Table of distance to the site's neighbours and change in volume per atom for point defects in crystals that contain iron

The table holds calculated distance to the site's neighbours and change in volume per atom. It covers 10 point defects in crystals that contain iron. The method is MACE-MPA-0, and the program is MACE 0.3.16.

\begin{tabular}{lrrrr}
\hline
crystal & crystal structure & defect & mean distance to neighbours (Å) & change in volume (\%) \\
\hline
FeReAs & P-62m & Sn-doped, cell of 27 atoms & 2.4845 & 1.99 \\
FeRu2Si & Heusler & Au-doped, cell of 32 atoms & 2.6352 & 0.94 \\
ScFeO3 & R32 & Hf-doped, cell of 40 atoms & 2.1013 & 0.82 \\
Fe8CoNi7 & P2/m & 14.3\% Cu & 2.5394 & 0.54 \\
FePd3 & Cu3Au type & Ag-doped, cell of 32 atoms & 2.7860 & 0.44 \\
FeCo & C2/m & 25\% Ni & 2.4834 & 0.05 \\
AlFeCo2 & P4/mmm & 25\% Ge & 2.4923 & -0.17 \\
AlFe2B2 & Cmmm & 10\% C & 1.6690 & -0.52 \\
RbFe2Bi2 & I4/mmm & 10\% Sb & 2.6898 & -0.86 \\
GaFeSb2O6 & R3 & Sn-doped, cell of 30 atoms & 2.1204 & -4.58 \\
\hline
\end{tabular}

The change in volume per atom ranges from -4.58 % for Sn-doped GaFeSb2O6 to 1.99 % for Sn-doped FeReAs. Sorting by change in volume per atom gives no clear order in distance to the site's neighbours.